We look at 8 crystals of space group P4mm in this table. The columns hold the minimum optical phonon frequency, volume per atom, maximum zone-centre phonon frequency without LO shift and formation energy. Every value was calculated with SevenNet using SevenNet-l3i5+D3(BJ).

```
crystal     min. optical phonon at Γ (cm⁻¹)  volume per atom (Å³)  max. phonon at Γ, no LO shift (cm⁻¹)  formation energy (eV/atom)
RbNaHI                                31.59                33.184                                   669                     −0.8489
SnPbO2                                95.31                18.546                                   426                     −1.2779
ZrHfPb2O6                            −58.65                14.564                                   772                     −2.5513
SrCaTiSnO6                          −124.72                12.672                                   774                     −2.7206
MgTiO3                               112.21                12.454                                   821                     −2.7702
Ca2SnPbF8                            −96.79                15.500                                   442                     −3.0607
Sr2SnPbF8                            −43.95                16.498                                   450                     −3.1418
Ba2SnPbF8                             27.01                17.813                                   433                     −3.1724
```

Now compare volume per atom and maximum zone-centre phonon frequency without LO shift. Crystals with a larger volume per atom mostly have a lower maximum zone-centre phonon frequency without LO shift. This is a tendency, not a strict rule. Here is a case that breaks the rule. RbNaHI has a volume per atom of 33.184 Å³, Ca2SnPbF8 one of 15.500 Å³. So the volume per atom is larger for RbNaHI. Its maximum zone-centre phonon frequency without LO shift is 669 cm⁻¹, though, and that is higher than 442 cm⁻¹ for Ca2SnPbF8.

In this set, RbNaHI has the largest volume per atom: 33.184 Å³. MgTiO3 lies at the other end, with 12.454 Å³. Split the table in two. The 4 crystals that contain oxygen have a mean volume per atom of 14.559 Å³. The others have a mean of 20.749 Å³. The values Ca2SnPbF8 15.500 Å³, Sr2SnPbF8 16.498 Å³, Ba2SnPbF8 17.813 Å³ form a clean series. Only one element changes, from group member to group member. The volume per atom goes up at every step. If a phonon frequency here is negative, treat it as imaginary. Imaginary frequencies show that the structure cannot stay stable in the form given.